For each of 7 films with (10-10) faces, the table gives work function, density of states near the Fermi level and surface energy. Values are results of PBEsol calculations carried out with GPAW 26.7.0.

| crystal | crystal structure | film | work function (eV) | DOS within 0.2 eV of the Fermi level (states/eV per atom) | surface energy (J/m²) |
|---|---|---|---|---|---|
| Sr(10-10) | hcp | 3.6 Å | 2.66 | 1.59 | 0.4 |
| Cu5W(10-10) | P6_322 | 11.6 Å | 4.30 | 0.80 | 2.4 |
| CoNi(10-10) | R-3m | 4.2 Å | 4.80 | 1.38 | 2.8 |
| ZnNiSn2(10-10) | P-3m1 | 7.2 Å | 4.30 | 0.65 | 1.0 |
| CoCu(10-10) | P-3m1 | 8.6 Å | 4.88 | 0.68 | 2.2 |
| CuBi(10-10) | NiAs type | 7.5 Å | 3.95 | 0.31 | 0.5 |
| LuY(10-10) | R-3m | 5.0 Å | 3.24 | 2.58 | 1.2 |

There is a tendency for the work function to be larger in crystals whose surface energy is higher, with some exceptions. A counterexample is Cu5W(10-10) against CoCu(10-10): its surface energy is higher (2.4 J/m² against 2.2 J/m²), but its work function of 4.30 eV is smaller than the 4.88 eV of CoCu(10-10). The work function ranges from 2.66 eV for Sr(10-10) to 4.88 eV for CoCu(10-10).